**Crystals of space group P3m1: Young's modulus, mean nearest-neighbour distance, bulk modulus and transverse speed of sound**

This entry holds the Young's modulus, mean nearest-neighbour distance, bulk modulus and transverse speed of sound of 12 crystals of space group P3m1, as calculated with PBEsol in VASP.

```
crystal     Young's modulus (GPa)  mean nearest-neighbour distance (Å)  bulk modulus (GPa)  transverse speed of sound (km/s)
HgCdSe2                        39                                2.647                  52                             1.438
Cd3Hg3SeS5                     44                                2.546                  59                             1.583
Mg2HgSeS2                      44                                2.489                  55                             1.895
ZnHg2Se3                       46                                2.554                  54                             1.527
Al5BSb6                        75                                2.569                  57                             2.581
Zn2SeS                         81                                2.364                  71                             2.519
AlGa2PN2                      163                                2.004                 129                             3.757
TiSi3C4                       238                                1.901                 204                             5.167
Si3PbC4                       312                                1.915                 180                             4.731
Ta3NbN2                       333                                2.155                 277                             3.042
AlBN2                         358                                1.641                 253                             6.524
NbWC                          403                                2.133                 283                             3.605
```

The transverse speed of sound is highest for AlBN2, with 6.524 km/s, and lowest for HgCdSe2, with 1.438 km/s. In most pairs of crystals, the one with the larger mean nearest-neighbour distance has the lower transverse speed of sound. For Al5BSb6 and Cd3Hg3SeS5 the order is different: Al5BSb6 has the larger mean nearest-neighbour distance (2.569 Å versus 2.546 Å), while its transverse speed of sound (2.581 km/s) is higher than that of Cd3Hg3SeS5 (1.583 km/s). Averaged over the 5 crystals that contain selenium, the transverse speed of sound is 1.792 km/s. For the rest it is 4.201 km/s.